For 8 films with (110) faces, the table gives the ionisation energy, electron affinity and band gap as we calculate them with AM05, using SIESTA. A relaxation with PBE provides the crystal structures for these calculations.

```
crystal       crystal structure              film  ionisation energy (eV)  electron affinity (eV)  band gap (eV)
SiO2(110)                   I-4             6.3 Å                    8.16                     4.6            3.5
MgO(110)            zinc blende             9.8 Å                    5.23                     2.3            2.9
ZnSe(110)           zinc blende            12.2 Å                    5.78                     3.9            1.9
GaAgSe2(110)              I-42d             6.4 Å                    5.72                     4.1            1.6
InCuSe2(110)              I-42d             6.2 Å                    5.11                     4.2            0.9
Ge(110)                 diamond  10.2 Å, H-capped                    4.26                     3.5            0.7
GeSn(110)           zinc blende   8.8 Å, H-capped                    4.40                     3.8            0.6
GePb(110)           zinc blende             4.6 Å                    4.23                     3.8            0.4
```

Sorting the rows by band gap shows that the ionisation energy mostly grows along with it, so a larger band gap tends to mean a higher ionisation energy. The tendency does not hold for MgO(110) and ZnSe(110). Although MgO(110) has the larger band gap of the two, 2.9 eV against 1.9 eV, its ionisation energy of 5.23 eV is lower than the 5.78 eV of ZnSe(110). The band gap ranges from 0.4 eV for GePb(110) to 3.5 eV for SiO2(110).